Calculated volume per atom and formation energy across crystals of space group I4mm

The values of volume per atom and formation energy in the table come from MACE-MPA-0 calculations in MACE 0.3.16 on 7 crystals of space group I4mm. The column for mean atomic mass follows directly from each formula and involves no calculation of the crystal.

```
crystal      volume per atom (Å³)  mean atomic mass (u)  formation energy (eV/atom)
YSc3In3N7                  12.701                 47.59                     −0.9195
Ca3Zr2Te3S4                29.643                 67.81                     −1.3003
TiCu2AgMo                  14.914                 75.76                      0.1577
Zn2FeRu3Ge2                13.658                 79.38                     −0.0811
Sr3Zr2Te3S4                31.267                 79.70                     −1.4216
Ba3Zr2Te3S4                32.335                 92.12                     −1.5271
LuVHg                      21.035                142.17                      0.1315
```

Where the volume per atom is larger, the formation energy is usually lower. An exception is TiCu2AgMo, whose volume per atom of 14.914 Å³ is larger than that of YSc3In3N7 (12.701 Å³), while its formation energy, 0.1577 eV/atom, is higher than that of YSc3In3N7, −0.9195 eV/atom. Replacing the element by the next one down its group, as in Ca3Zr2Te3S4 29.643 Å³, Sr3Zr2Te3S4 31.267 Å³, Ba3Zr2Te3S4 32.335 Å³, increases the volume per atom each time.

Such calculations cannot settle whether each crystal here can be made, and a few of them exist only on paper.